Below are work function and density of states near the Fermi level of 9 films with (001) faces. They come from rev-vdW-DF2 calculations run in CP2K 2026.2. The geometries used here were relaxed with PBEsol first.

| crystal | crystal structure | film | work function (eV) | DOS within 0.2 eV of the Fermi level (states/eV per atom) |
|---|---|---|---|---|
| Ag(001) | fcc | 14.2 Å | 4.6 | 0.24 |
| YP(001) | rock salt | 14.0 Å | 4.4 | 0.09 |
| Ti4ZnAs4Se(001) | I4/mmm | 10.1 Å | 4.3 | 0.74 |
| PtBi2(001) | Pa-3 | 10.1 Å | 4.2 | 0.42 |
| Ti2Si3Ge(001) | P2/c | 6.4 Å | 4.2 | 0.80 |
| MoGe2(001) | Pnma | 12.8 Å | 4.1 | 0.38 |
| HfTa2C3(001) | Cmcm | 9.0 Å | 3.7 | 0.22 |
| Hf2TiN3(001) | Immm | 9.4 Å | 3.7 | 0.50 |
| LiAlSi(001) | P4/nmm | 13.2 Å | 3.4 | 0.15 |

The density of states near the Fermi level and the work function show no clear relation in this table. Ag(001) has the largest work function in the table, at 4.6 eV. LiAlSi(001) has the smallest, at 3.4 eV.